Crystals that contain indium: formation energy and mean nearest-neighbour distance

We look at 8 crystals that contain indium. Their formation energy and mean nearest-neighbour distance were calculated with MACE-MPA-0+D3(BJ). The code was MACE. Unlike the other columns, the mean atomic mass is not computed. The formula gives it.

```
crystal                formation energy (eV/atom)  mean atomic mass (u)  mean nearest-neighbour distance (Å)
Y3InN4 (C2/m)                              -1.372                  54.7                                2.400
Sc3GaIn2N6 (C2/m)                          -0.990                  43.2                                2.205
AlGa3In2Sb6 (Cm)                           -0.087                  99.7                                2.677
Al2GaInP4 (Pmm2)                           -0.428                  45.3                                2.383
Ga2In2AsP3 (R3m)                           -0.241                  67.1                                2.446
In4SbAsP2 (R3m)                            -0.113                  89.7                                2.598
GaIn3P4 (Pm)                               -0.216                  67.3                                2.464
Al6In2Te2Se3S3 (P3m1)                      -0.545                  61.2                                2.517
```

The highest formation energy in the table belongs to AlGa3In2Sb6. The lowest belongs to Y3InN4. Sort the crystals by mean atomic mass. The formation energy then mostly rises along the list. So a higher mean atomic mass tends to go with a higher formation energy. The tendency does not hold for Y3InN4 and Sc3GaIn2N6. The mean atomic mass is 54.7 u for Y3InN4 and 43.2 u for Sc3GaIn2N6. The formation energy is -1.372 eV/atom for Y3InN4 and -0.990 eV/atom for Sc3GaIn2N6, so lower for Y3InN4. Split the table in two. The 4 crystals that contain phosphorus have a mean formation energy of -0.249 eV/atom. The rest have a mean of -0.749 eV/atom.